The table lists the shear modulus and volume per atom of 13 crystals of space group C2/m, calculated with PBE in the unnamed code.

| crystal | shear modulus (GPa) | volume per atom (Å³) |
|---|---|---|
| InAg7O4 | 3.5 | 19.282 |
| Nb2Se5 | 9.3 | 35.401 |
| Ca4NbPS8 | 26.2 | 22.759 |
| V2Cd2O7 | 26.3 | 14.637 |
| Pb7SeS6 | 29.6 | 27.526 |
| KSn2BiO6 | 31.3 | 18.613 |
| TiNbMo2 | 55.0 | 16.399 |
| Sc2Si2O7 | 71.8 | 11.783 |
| Li3Al2GaO6 | 87.7 | 8.575 |
| ScGaInN3 | 90.5 | 11.451 |
| Al2O3 | 101.2 | 9.656 |
| Sc3Ga2InN6 | 120.6 | 11.281 |
| Nb3Cr2N5 | 126.0 | 10.102 |

Crystals with a larger volume per atom mostly have a lower shear modulus. The tendency does not hold for Sc3Ga2InN6 and Li3Al2GaO6. With a volume per atom of 11.281 Å³ against 8.575 Å³, Sc3Ga2InN6 still has a shear modulus of 120.6 GPa, which is higher than the 87.7 GPa of Li3Al2GaO6. Among the 3 crystals that contain gallium, the volume per atom averages 10.436 Å³. The other crystals average 18.616 Å³.